**Computed band gap and surface energy of films with (111) faces**

The table lists 10 films with (111) faces. For each one it gives the band gap and surface energy. All values were calculated with r2SCAN in VASP 6.6.1.

| crystal | crystal structure | film | band gap (eV) | surface energy (J/m²) |
|---|---|---|---|---|
| V(111) | bcc | 12.0 Å | 0.00 | 2.977 |
| Cu3Ag(111) | Cu3Au type | 4.3 Å | 0.00 | 1.260 |
| Cu3Au(111) | Cu3Au type | 4.3 Å | 0.00 | 1.270 |
| Ac3La(111) | Cu3Au type | 12.6 Å | 0.00 | 0.636 |
| Ca2Si(111) | antifluorite | 8.3 Å | 1.05 | 0.547 |
| K2PtBr6(111) | Fm-3m | 17.3 Å | 1.46 | 0.083 |
| Cs2ZrI6(111) | Fm-3m | 13.3 Å | 2.22 | 0.061 |
| K2S(111) | antifluorite | 17.2 Å | 2.57 | 0.204 |
| Li2Se(111) | antifluorite | 13.7 Å | 3.75 | 0.340 |
| CaCl2(111) | fluorite | 3.8 Å | 5.69 | 0.221 |

There is a clear trend. A larger band gap tends to come with a lower surface energy. A few crystals may break it. Li2Se(111) and K2PtBr6(111) go against the trend. The band gap is 3.75 eV for Li2Se(111) and 1.46 eV for K2PtBr6(111). But the surface energy is 0.340 J/m² for Li2Se(111) and 0.083 J/m² for K2PtBr6(111), so it is higher for Li2Se(111). The same happens with CaCl2(111) and Cs2ZrI6(111). Of the two, CaCl2(111) has the larger band gap (5.69 eV against 2.22 eV). Its surface energy, though, is higher: 0.221 J/m² against 0.061 J/m². At the top for surface energy stands V(111), with 2.977 J/m². At the bottom stands Cs2ZrI6(111), with 0.061 J/m².